For each of 13 crystals of space group Pmm2, the table gives density of states near the Fermi level and Fermi velocity. These are r2SCAN results obtained with VASP 6.6.1. Structures: relaxed with PBE prior to these calculations.

```
crystal  DOS within 0.2 eV of the Fermi level (states/eV per atom)  mean Fermi velocity (×10⁵ m/s)
NiCu2Ir                                                        1.1                            2.55
MnFe2Au                                                        0.5                            4.70
SiGe2C                                                         0.2                            9.47
In3Sb                                                          0.5                            8.88
SiPb2C                                                         0.3                            8.64
SiSn2C                                                         0.4                            6.55
InBSbAs                                                        0.5                            6.95
TiCu2W                                                         0.8                            3.98
NiCu2Pt                                                        0.8                            3.38
ZrWPBr                                                         0.3                            5.15
TaCrN2                                                         0.5                            1.64
Na3Sb                                                          0.3                            6.92
TiVCu2                                                         0.8                            3.36
```

Crystals with a higher density of states near the Fermi level mostly have a lower Fermi velocity. In3Sb and ZrWPBr depart from this. The density of states near the Fermi level of In3Sb is higher (0.5 states/eV per atom against 0.3 states/eV per atom), but its Fermi velocity is higher (8.88 ×10⁵ m/s against 5.15 ×10⁵ m/s). Fermi velocity shows no steady trend down the group in the series SiGe2C 9.47 ×10⁵ m/s, SiSn2C 6.55 ×10⁵ m/s, SiPb2C 8.64 ×10⁵ m/s.